This table summarizes calculated values of density and band gap for 10 crystals that contain oxygen. Each value comes from r2SCAN, as implemented in VASP.

| crystal | density (g/cm³) | band gap (eV) |
|---|---|---|
| NdO (rock salt) | 8.46 | 0.00 |
| KLaTaFeO6 (F-43m) | 6.78 | 0.95 |
| Ba2Ca2Zn3HgO8 (P4/mmm) | 5.97 | 0.00 |
| InCuO (C2/c) | 5.94 | 0.00 |
| LaScAg2O4 (P2/c) | 5.85 | 2.76 |
| MgHfTiO5 (Amm2) | 5.60 | 3.50 |
| BaCaTi2O6 (Fm-3m) | 5.04 | 2.25 |
| KLaO2 (P6_3/mmc) | 3.93 | 1.61 |
| YSc2AlSi4O14 (C2) | 3.60 | 4.71 |
| Na2BH4ClO4 (P4/nmm) | 2.15 | 5.55 |

In terms of density, the table spans from Na2BH4ClO4, at 2.15 g/cm³, up to NdO, at 8.46 g/cm³. On the whole, the density is lower where the band gap is larger, although the trend is not strict. Not every pair follows this pattern. Although KLaTaFeO6 has a larger band gap than InCuO, 0.95 eV versus 0.00 eV, its density of 6.78 g/cm³ is higher than that of InCuO, which is 5.94 g/cm³.